# Crystals of the Cu3Au type compared by density of states near the Fermi level and net spin moment per atom

Using VASP at the PBE level, we computed the density of states near the Fermi level and net spin moment per atom of 9 crystals of the Cu3Au type. The table collects these results. Keep in mind that the geometries come from a PBEsol relaxation carried out beforehand.

| crystal | DOS within 0.2 eV of the Fermi level (states/eV per atom) | net moment per atom (μB) |
|---|---|---|
| MnPt3 | 0.783 | 1.1 |
| Fe3Ge | 0.707 | 1.6 |
| MnNi3 | 1.051 | 1.2 |
| AlFe3 | 0.576 | 1.7 |
| CuRu3 | 1.397 | 0.4 |
| Co3Mo | 0.760 | 0.2 |
| Mn3Ge | 1.069 | 1.3 |
| FeNi3 | 0.755 | 1.2 |
| GaFe3 | 0.508 | 1.7 |

Crystals with a larger net spin moment per atom mostly have a lower density of states near the Fermi level, although this is a tendency rather than a strict rule. The tendency does not hold for Mn3Ge and Co3Mo. The net spin moment per atom of Mn3Ge is larger, 1.3 μB against 0.2 μB, but its density of states near the Fermi level, 1.069 states/eV per atom, is higher than that of Co3Mo, 0.760 states/eV per atom.